Here we look at 7 crystals of space group R-3m that contain selenium. For each one, the table gives the band gap, volume per atom and density, calculated with PBE using GPAW.

| crystal | band gap (eV) | volume per atom (Å³) | density (g/cm³) |
|---|---|---|---|
| Sc2SeC | 0.000 | 16.34 | 4.597 |
| Zn2TeSe | 0.000 | 21.53 | 6.504 |
| NaSbSe2 | 0.639 | 26.42 | 4.755 |
| Na4Bi3SbSe8 | 1.115 | 27.17 | 5.623 |
| Ca2TeSe | 1.587 | 29.50 | 4.035 |
| CsPt2Se3 | 1.025 | 29.96 | 7.020 |
| RbLuSe2 | 1.991 | 30.04 | 5.781 |

CsPt2Se3 and RbLuSe2 are close in volume per atom, 29.96 Å³ against 30.04 Å³, yet they differ clearly in band gap, 1.025 eV against 1.991 eV. There is a tendency here: a larger volume per atom usually goes along with a larger band gap. CsPt2Se3 and Na4Bi3SbSe8 go against this. With 29.96 Å³, CsPt2Se3 has the larger volume per atom (for Na4Bi3SbSe8 it is 27.17 Å³), but the band gap of CsPt2Se3, 1.025 eV, is smaller than that of Na4Bi3SbSe8, 1.115 eV. As a rule, PBE gives band gaps that are smaller than measured.